The table lists the volume per atom, lattice parameter c and band gap of 8 crystals of space group I-4m2 that contain antimony, calculated with WC in GPAW 26.7.0. The mean atomic mass was not a result of the calculations but followed from the chemical formula.

| crystal | volume per atom (Å³) | c (Å) | mean atomic mass (u) | band gap (eV) |
|---|---|---|---|---|
| In3Sb2As | 32.2 | 19.0239 | 110.48 | 0.0 |
| In3Sb2P | 31.1 | 18.8224 | 103.16 | 0.0 |
| AlGa2Sb3 | 28.8 | 18.3497 | 88.62 | 0.4 |
| AlIn2Sb2P | 29.3 | 18.5378 | 88.52 | 0.2 |
| Ga3SbAs2 | 24.8 | 17.4430 | 80.13 | 0.0 |
| Al3Sb2As | 27.0 | 17.9630 | 66.56 | 0.9 |
| Al3Sb2P | 25.9 | 17.7193 | 59.24 | 0.8 |
| Al3SbP2 | 23.1 | 17.0423 | 44.11 | 0.9 |

The sequence by volume per atom reproduced the sequence by lattice parameter c for every crystal in the table.